This table collects calculated volume per atom, c-axis product of resistivity and mean free path, Drude plasma energy and Debye temperature for 7 crystals of space group P4/mmm. All values come from PBEsol calculations carried out in VASP.

| crystal | volume per atom (Å³) | c-axis product of resistivity and mean free path (×10⁻¹⁶ Ω m²) | Drude plasma energy (eV) | elastic Debye temperature (K) |
|---|---|---|---|---|
| TaAl3Ni2 | 13.222 | 12.1 | 4.8 | 467 |
| TiMo3 | 15.262 | 7.6 | 7.4 | 432 |
| NaBi | 27.795 | 36.2 | 7.3 | 172 |
| Ti2NiW | 14.377 | 13.4 | 4.8 | 343 |
| Ti2CN | 9.582 | 8.9 | 5.9 | 977 |
| TaCoRu2 | 13.451 | 6.0 | 6.6 | 445 |
| Al2RhMo | 14.028 | 6.0 | 6.3 | 501 |

There is a general tendency for the volume per atom to be smaller in crystals with a higher Debye temperature. The tendency does not hold for TiMo3 and Ti2NiW. With a Debye temperature of 432 K, TiMo3 exceeds Ti2NiW (343 K), while its volume per atom of 15.262 Å³ is larger than the 14.377 Å³ of Ti2NiW. At one end of the range stands NaBi, with a volume per atom of 27.795 Å³. At the other stands Ti2CN, with 9.582 Å³.